**Table of static permittivity and elastic constant C13 for crystals that contain nitrogen**

For each of 14 crystals that contain nitrogen, the table gives the static permittivity and elastic constant C13 as calculated with PBE in the unnamed code.

| crystal | static relative permittivity | C13 (GPa) |
|---|---|---|
| Y2ScAlN4 (R-3m) | 53 | 85 |
| YSc3InN5 (R3m) | 60 | 86 |
| Sc3AlGaN5 (R3m) | 44 | 88 |
| Si3Ge3N8 (R-3m) | 15 | 80 |
| ScAlGa2N4 (P-42m) | 11 | 133 |
| Al5GaN6 (P31m) | 9 | 93 |
| Y3In2N5 (R-3m) | 45 | 81 |
| Sc3AlInN5 (R3m) | 43 | 90 |
| BaSrCa2N2Cl2 (R3m) | 18 | 25 |
| Sc2Al3InN6 (P3m1) | 12 | 109 |
| Y2ScGaN4 (R-3m) | 65 | 85 |
| BN (wurtzite) | 7 | 58 |
| ScAl2InN4 (P3m1) | 11 | 101 |
| SrCaNCl (R3m) | 15 | 25 |

Across the table, the static permittivity and the elastic constant C13 vary without a clear pattern between them. The mean elastic constant C13 is 100 GPa for the 7 crystals that contain aluminium and 63 GPa for all other crystals in the table.